### Surface energy and band gap of films with (100) faces that contain phosphorus

For 8 films with (100) faces that contain phosphorus I calculated the surface energy and band gap with PBE, using Quantum ESPRESSO 7.5, and collected the results below.

\begin{tabular}{lrrrr}
\hline
crystal & crystal structure & film & surface energy (J/m²) & band gap (eV) \\
\hline
TiNbP2(100) & Imm2 & 6.6 Å & 2.36 & 0.00 \\
NbP(100) & I4\_1md & 10.0 Å & 2.64 & 0.00 \\
LaNi2P2(100) & I4/mmm & 6.0 Å & 1.30 & 0.00 \\
Al3Ga2As3P2(100) & Imm2 & 6.0 Å & 0.77 & 0.41 \\
Al2GaP3(100) & I-4m2 & 5.8 Å & 0.90 & 0.51 \\
GaIn2AsP2(100) & Imm2 & 6.2 Å & 0.61 & 0.65 \\
Al6Sb2AsP3(100) & C2 & 18.4 Å & 0.61 & 0.78 \\
Al2Ga3P5(100) & I-4m2 & 3.9 Å & 0.63 & 2.04 \\
\hline
\end{tabular}

Surface energy and band gap tend to move in opposite directions here. The crystals with a higher surface energy mostly show a smaller band gap. Compare Al2Ga3P5(100) and GaIn2AsP2(100): Al2Ga3P5(100) has a surface energy of 0.63 J/m² and GaIn2AsP2(100) one of 0.61 J/m², so Al2Ga3P5(100) has the higher surface energy. Its band gap is larger, though: 2.04 eV for Al2Ga3P5(100), 0.65 eV for GaIn2AsP2(100).